# Band gaps for crystals that contain titanium

For 8 crystals that contain titanium, the table gives the band gaps, as calculated with HSE06 in VASP. The crystal structures were relaxed beforehand with r2SCAN+D3(BJ). No calculation is needed for the mean atomic mass, which follows from the formula.

| crystal | structure | band gap (eV) | mean atomic mass (u) |
|---|---|---|---|
| ZrHf2TiS8 | P2/m | 1.36 | 62.7 |
| Hf2TiS6 | P-3m1 | 1.22 | 66.4 |
| TiBr4 | C2/c | 2.75 | 73.5 |
| TiS2 | CdI2 type | 0.55 | 37.3 |
| TiSnS4 | P3m1 | 1.25 | 49.1 |
| Hf2TiSe6 | P-3m1 | 0.64 | 97.6 |
| TiPtS4 | P2/m | 1.16 | 61.9 |
| HfTiTeSe2S | P3m1 | 0.00 | 90.7 |

TiBr4 has the largest band gap in the table, 2.75 eV, and HfTiTeSe2S the smallest, 0.00 eV. No clear link between mean atomic mass and band gap is visible here.